**The mean nearest-neighbour distance and density of states near the Fermi level of films with (001) faces**

For this report I calculated the mean nearest-neighbour distance and density of states near the Fermi level of 17 films with (001) faces, using PBE in GPAW, and the results are gathered in the table below.

| crystal | crystal structure | film | mean nearest-neighbour distance (Å) | DOS within 0.2 eV of the Fermi level (states/eV per atom) |
|---|---|---|---|---|
| In(001) | fcc | 9.6 Å | 3.3674 | 0.47 |
| Mg2Zn(001) | – | 10 Å, Mg at the surface | 2.9282 | 0.35 |
| Au(001) | bcc | 14.9 Å | 2.8455 | 0.29 |
| Ti(001) | fcc | 6.2 Å | 2.8079 | 2.32 |
| W(001) | bcc | 4.8 Å | 2.6931 | 1.95 |
| MoGe2(001) | – | 12 Å, Ge at the surface | 2.6825 | 0.66 |
| Rh(001) | – | 12 Å, Rh at the surface | 2.6741 | 1.54 |
| ZnGa3Au4(001) | – | 13 Å, Zn at the surface | 2.6233 | 0.32 |
| AlCu(001) | Pmmn | 5.2 Å | 2.5621 | 0.33 |
| PdGe(001) | Pnma | 9.5 Å | 2.5189 | 0.51 |
| VW2Si6(001) | Fmmm | 6.8 Å | 2.5169 | 0.74 |
| Fe2Co5(001) | – | 12 Å, Fe at the surface | 2.4806 | 1.21 |
| Fe5Ru2(001) | – | 10 Å, Ru at the surface | 2.4749 | 0.98 |
| NbPS(001) | Immm | 18.0 Å | 2.4678 | 0.43 |
| V2Cl(001) | C222 | 5.7 Å | 2.3878 | 2.43 |
| ZrTaC2(001) | – | 9 Å, Ta at the surface | 2.1941 | 0.20 |
| Ta3Nb2C5(001) | – | 11 Å, Nb at the surface | 2.1890 | 0.34 |

The density of states near the Fermi level ranges from 0.20 states/eV per atom for ZrTaC2(001) up to 2.43 states/eV per atom for V2Cl(001). Knowing the density of states near the Fermi level of a crystal in this table does not say much about its mean nearest-neighbour distance.